Calculated maximum gap near the Fermi level and maximum atomic spin moment of indium-doped crystals

The table lists the maximum gap near the Fermi level and maximum atomic spin moment of 7 indium-doped crystals, as calculated with PBEsol in SIESTA 5.4.2. Before the values were calculated, the structures were relaxed with PBE.

```
crystal	crystal structure	defect	max. gap near the Fermi level (eV)	max. spin moment of an atom (μB)
Zn4TeSe3	P-43m	In-doped, cell of 32 atoms	0.6	0.252
GeSnSe4	I-4	In-doped, cell of 30 atoms	1.3	0.115
SnF2	P4_12_12	In-doped, cell of 24 atoms	1.7	0.529
YNbSi2O8	I-4	In-doped, cell of 24 atoms	2.3	0.221
ZrTiO4	I-4m2	In-doped, cell of 30 atoms	2.7	0.183
Y2Hf2O7	Fd-3m	In-doped, cell of 44 atoms	3.2	0.109
ZrHfSi2O8	I-4	In-doped, cell of 24 atoms	4.0	0.102
```

Crystals with a larger maximum gap near the Fermi level tend to have a smaller maximum atomic spin moment. One exception is given by In-doped YNbSi2O8, whose maximum gap near the Fermi level (2.3 eV) is larger than that of In-doped GeSnSe4 (1.3 eV) while its maximum atomic spin moment (0.221 μB) is larger than that of In-doped GeSnSe4 (0.115 μB). The smallest maximum gap near the Fermi level was calculated for In-doped Zn4TeSe3 and the largest for In-doped ZrHfSi2O8, with values of 0.6 eV and 4.0 eV respectively. A mean maximum gap near the Fermi level of 3.0 eV is found for the 4 crystals that contain oxygen, compared with 1.2 eV for the rest.